This table holds calculated maximum gap near the Fermi level and maximum atomic spin moment for 7 point defects in crystals that contain aluminium. The method is PBE+rVV10L, and the program is VASP 6.6.1. The crystal structures were relaxed beforehand with PBEsol, a different method from the one used here.

| crystal | crystal structure | defect | max. gap near the Fermi level (eV) | max. spin moment of an atom (μB) |
|---|---|---|---|---|
| InAlN2 | Cm | In vacancy, +1% biaxial strain in the (10-10) plane, cell of 31 atoms | 0.471 | 0.4 |
| Al3InO6 | R3 | Al vacancy (site 1 of 3), cell of 39 atoms | 3.392 | 0.3 |
| Sc2AlGaO6 | R3 | Sc vacancy (site 2 of 2), cell of 39 atoms | 4.307 | 0.3 |
| AlN | wurtzite | 2.78% Pb, +1% biaxial strain in the (0001) plane | 2.261 | 0.2 |
| GaAl3N4 | P-43m | Al vacancy, cell of 31 atoms | 2.444 | 0.4 |
| AlBN2 | Pmc2_1 | 12.5% Hg | 3.258 | 0.2 |
| Al4Te2SeS | – | As-doped, sheet, cell of 32 atoms | 1.200 | 0.2 |

The maximum gap near the Fermi level ranges from 0.471 eV for the In vacancy in InAlN2 up to 4.307 eV for the Sc vacancy in Sc2AlGaO6. Sorting by maximum gap near the Fermi level does not bring the maximum atomic spin moment into any clear order.